### Mean nearest-neighbour distance and density of crystals of two elements: calculated values

Scope: 15 crystals of two elements. Quantities: mean nearest-neighbour distance and density. Method: AM05, run in Quantum ESPRESSO. The mean atomic mass is not a calculated result. It follows from the chemical formula.

| crystal | mean atomic mass (u) | mean nearest-neighbour distance (Å) | density (g/cm³) |
|---|---|---|---|
| Hf5Si3 (P6_3/mcm) | 122.09 | 2.70 | 11.252 |
| CsI (CsCl type) | 129.91 | 4.00 | 4.389 |
| SnC (wurtzite) | 65.36 | 2.18 | 6.816 |
| MoGe (P2_13) | 84.29 | 2.48 | 9.324 |
| AgI (rock salt) | 117.39 | 3.01 | 7.170 |
| SiSe2 (Fd-3m) | 62.01 | 2.29 | 2.075 |
| FeW3 (Fm-3m) | 151.84 | 2.66 | 17.353 |
| Ti2C (CdI2 type) | 35.91 | 2.10 | 4.610 |
| InN (wurtzite) | 64.41 | 2.16 | 6.867 |
| Ta2C (CdI2 type) | 124.64 | 2.18 | 15.226 |
| PdO (P4_2/mmc) | 61.21 | 2.03 | 8.145 |
| TiO2 (fluorite) | 26.62 | 2.07 | 4.870 |
| TiO2 (rutile) | 26.62 | 1.94 | 4.275 |
| WN (P6_3/mmc) | 98.92 | 2.16 | 16.473 |
| MgAu (CsCl type) | 110.64 | 2.82 | 10.626 |

Sorting by mean nearest-neighbour distance shows a tendency: a larger mean nearest-neighbour distance is usually paired with a higher mean atomic mass. SiSe2 departs from the tendency relative to WN: a larger mean nearest-neighbour distance (2.29 Å against 2.16 Å) with a lower mean atomic mass (62.01 u against 98.92 u). The mean nearest-neighbour distance is largest for CsI, at 4.00 Å, and smallest for TiO2 (rutile), at 1.94 Å.